**Computed estimated Vickers hardness, entropy at 298 K and band gap of crystals that contain arsenic**

The following 18 crystals that contain arsenic were calculated with PBEsol in VASP 6.6.1. The table gives their estimated Vickers hardness, entropy at 298 K and band gap.

| crystal | estimated Vickers hardness (GPa) | entropy at 298 K (J/(K·mol of atoms)) | band gap (eV) |
|---|---|---|---|
| BAs (zinc blende) | 19.3 | 15.8 | 1.1 |
| GaB3As4 (P-43m) | 13.5 | 20.3 | 0.4 |
| Al4AsN3 (P-43m) | 10.4 | 15.8 | 0.0 |
| Ga3BAs4 (P-43m) | 7.9 | 29.0 | 0.6 |
| Ga3AsP2 (I-4m2) | 7.5 | 28.5 | 1.3 |
| InBAs2 (P-4m2) | 6.5 | 29.2 | 0.0 |
| Ga2BSbAs2 (I-4m2) | 6.4 | 31.2 | 0.0 |
| Ga4SbAs3 (I-42m) | 6.0 | 34.8 | 0.2 |
| Ga4SbAs3 (P3m1) | 5.6 | 34.9 | 0.0 |
| AlIn2AsP2 (I-4m2) | 5.1 | 30.9 | 0.9 |
| Ga3Sb2As (I-4m2) | 5.0 | 37.1 | 0.0 |
| Al2InSbAs2 (I-4m2) | 4.7 | 33.5 | 0.6 |
| In4AsP3 (P-43m) | 4.6 | 34.0 | 0.3 |
| GaIn2As3 (I-4m2) | 4.5 | 37.3 | 0.0 |
| GaIn3As4 (P-4m2) | 4.3 | 37.8 | 0.0 |
| In3As2P (I-4m2) | 4.2 | 36.9 | 0.0 |
| In3As2N (I-4m2) | 4.2 | 35.0 | 0.0 |
| In2SbAs (P3m1) | 3.3 | 42.3 | 0.0 |

There is an inverse tendency: where the estimated Vickers hardness is higher, the entropy at 298 K is usually lower. The tendency does not hold for Ga4SbAs3 (P3m1) and Al2InSbAs2. Although Ga4SbAs3 (P3m1) has a higher estimated Vickers hardness (5.6 GPa against 4.7 GPa), its entropy at 298 K is higher (34.9 J/(K·mol of atoms) against 33.5 J/(K·mol of atoms)). The tendency also fails for GaIn2As3 relative to In3As2N. The estimated Vickers hardness of GaIn2As3 is higher (4.5 GPa compared with 4.2 GPa), whereas its entropy at 298 K is higher, with 37.3 J/(K·mol of atoms) compared with 35.0 J/(K·mol of atoms).